## Table of net spin moment per atom, density of states near the Fermi level and degree of spin polarisation near the Fermi level for crystals of three elements

Here are net spin moment per atom, density of states near the Fermi level and degree of spin polarisation near the Fermi level for 8 crystals of three elements. The calculations used PBE+D2 and were carried out in Quantum ESPRESSO 7.5. The input structures had been relaxed with PBEsol. The mean atomic mass follows directly from the formula of each crystal.

\begin{tabular}{lrrrr}
\hline
crystal & net moment per atom (μB) & DOS within 0.2 eV of the Fermi level (states/eV per atom) & mean atomic mass (u) & degree of spin polarisation (\%) \\
\hline
AlFe3C (Pm-3m) & 0.613 & 0.91 & 41.31 & 61.7 \\
GaFe3C (Pm-3m) & 0.636 & 0.83 & 49.85 & 58.2 \\
CaMn2S3 (P-3m1) & 1.619 & 0.30 & 41.02 & 37.0 \\
Co8SiN (P-42m) & 0.836 & 0.99 & 51.36 & 26.8 \\
Sr2RhO4 (I4/mmm) & 0.112 & 0.51 & 48.88 & 26.2 \\
CaMn2Se3 (P-3m1) & 1.634 & 0.22 & 64.48 & 23.0 \\
CaMn2Te3 (P-3m1) & 1.600 & 0.35 & 88.79 & 17.1 \\
MnCuPd2 (Heusler) & 1.121 & 0.26 & 82.83 & 6.5 \\
\hline
\end{tabular}

The densities of states near the Fermi level mostly run against the net spin moments per atom. A crystal with a larger net spin moment per atom usually has a lower density of states near the Fermi level. Compare Co8SiN with Sr2RhO4. The net spin moment per atom of Co8SiN, 0.836 μB, is larger than the 0.112 μB of Sr2RhO4. The density of states near the Fermi level of Co8SiN, 0.99 states/eV per atom, is higher than the 0.51 states/eV per atom of Sr2RhO4. This goes against the tendency. The series CaMn2S3 1.619 μB, CaMn2Se3 1.634 μB, CaMn2Te3 1.600 μB replaces one element by the next one down its group. The net spin moment per atom does not follow a single direction.